# Ionisation energy and minimum direct gap of single layers

For 13 single layers the table gives ionisation energy and minimum direct gap, each value calculated at the LDA level with PySCF. The starting point is a set of structures relaxed with PBE, a different method from the one behind these results.

```
crystal      ionisation energy (eV)  minimum direct gap (eV)
Sn4Te3Se                       4.58                    0.737
Ge4Te3Se                       4.62                    0.923
Pt2SnTe6                       4.93                    0.715
Pt2SnSe6                       5.57                    1.344
InTe                           5.60                    1.340
PtSnSe4                        5.62                    1.222
Bi3SbTe3Se3                    5.65                    0.817
GaBi3Te3Se3                    5.71                    0.742
LiCuBr2                        5.80                    2.129
InBi3Te3Se3                    5.84                    0.901
GeSnSe4                        6.12                    0.353
InS                            6.50                    1.586
GeSnS4                         6.97                    1.088
```

LiCuBr2 comes out with the largest minimum direct gap in the table, 2.129 eV, while GeSnSe4 has the smallest, 0.353 eV. In this table the ionisation energy and the minimum direct gap don't show any clear relation to each other. The ionisation energy of GaBi3Te3Se3 is 5.71 eV and that of LiCuBr2 is 5.80 eV, about the same. Their minimum direct gaps, though, come out quite different: 0.742 eV and 2.129 eV.